Scope: 7 crystals of space group R-3. Quantities: elastic constant C13, lattice parameter a, density and formation energy. All were calculated with PET-OMat-S+D3(BJ) in UPET 0.3.1.

| crystal | C13 (GPa) | a (Å) | density (g/cm³) | formation energy (eV/atom) |
|---|---|---|---|---|
| BiSbI6 | 5 | 7.44 | 5.5 | −0.73 |
| ZnSnS3 | 21 | 6.38 | 4.4 | −0.58 |
| HfSn2S6 | 16 | 6.34 | 5.0 | −0.87 |
| Cu2GeCl6 | 2 | 6.19 | 3.6 | −0.85 |
| LaScB2S6 | 52 | 6.10 | 3.1 | −1.25 |
| YScB2S6 | 56 | 6.02 | 2.9 | −1.24 |
| ScInB2S6 | 53 | 5.96 | 3.3 | −0.86 |

Sorting by elastic constant C13 roughly reverses the order by density. A higher elastic constant C13 mostly means a lower density. HfSn2S6 and Cu2GeCl6 go against this. HfSn2S6 has the higher elastic constant C13 (16 GPa against 2 GPa), yet its density is higher: 5.0 g/cm³ against 3.6 g/cm³.